## Table of substitution energy and distance to the site's neighbours for selenium-doped crystals that contain sulfur

The substitution energy and distance to the site's neighbours given here for 14 selenium-doped crystals that contain sulfur are results of PET-OMAD-S calculations carried out with UPET.

```
crystal    crystal structure                             defect  substitution energy (eV)  mean distance to neighbours (Å)
Cu3TeS3Cl                R3m         Se-doped, cell of 32 atoms                       1.2                           2.3596
LaMo6S8                  R-3         Se-doped, cell of 30 atoms                       0.5                           2.5860
TaS2                       –  Se-doped, sheet, cell of 36 atoms                       0.4                           2.5888
Ta3NbS8                    –  Se-doped, sheet, cell of 36 atoms                       0.4                           2.5973
ZnS              zinc blende         Se-doped, cell of 32 atoms                       0.4                           2.4153
Zn2HgS3                 P3m1         Se-doped, cell of 36 atoms                       0.3                           2.5497
Ag2GeS3               Cmc2_1         Se-doped, cell of 48 atoms                       0.2                           2.3175
ZnHgS2                P6_3mc         Se-doped, cell of 32 atoms                       0.1                           2.5008
TeS3                   Im-3m         Se-doped, cell of 32 atoms                       0.1                           2.6112
PbS                rock salt         Se-doped, cell of 32 atoms                       0.1                           3.0065
CdHgS2                  P3m1         Se-doped, cell of 36 atoms                       0.1                           2.6315
SbAsTe2S                 R3m         Se-doped, cell of 35 atoms                      -0.1                           2.9334
ReMoTe2S2               Imm2         Se-doped, cell of 24 atoms                      -0.2                           2.6740
Hg2TeS                   R3m         Se-doped, cell of 28 atoms                      -0.3                           2.6513
```

- The distance to the site's neighbours ranges from 2.3175 Å for Se-doped Ag2GeS3 to 3.0065 Å for Se-doped PbS.
- A tendency is seen for the substitution energy to be lower in crystals whose distance to the site's neighbours is larger.
- Se-doped LaMo6S8 does not follow this tendency. Compared with Se-doped Ag2GeS3, it has the larger distance to the site's neighbours (2.5860 Å against 2.3175 Å), but the higher substitution energy (0.5 eV against 0.2 eV).
- A further exception is found for Se-doped Ta3NbS8 and Se-doped ZnHgS2: the distance to the site's neighbours of Se-doped Ta3NbS8 is larger (2.5973 Å against 2.5008 Å), yet its substitution energy is higher than that of Se-doped ZnHgS2 (0.4 eV against 0.1 eV).

The energies listed are for neutral defects. Atoms are taken as exchanged with the pure elements.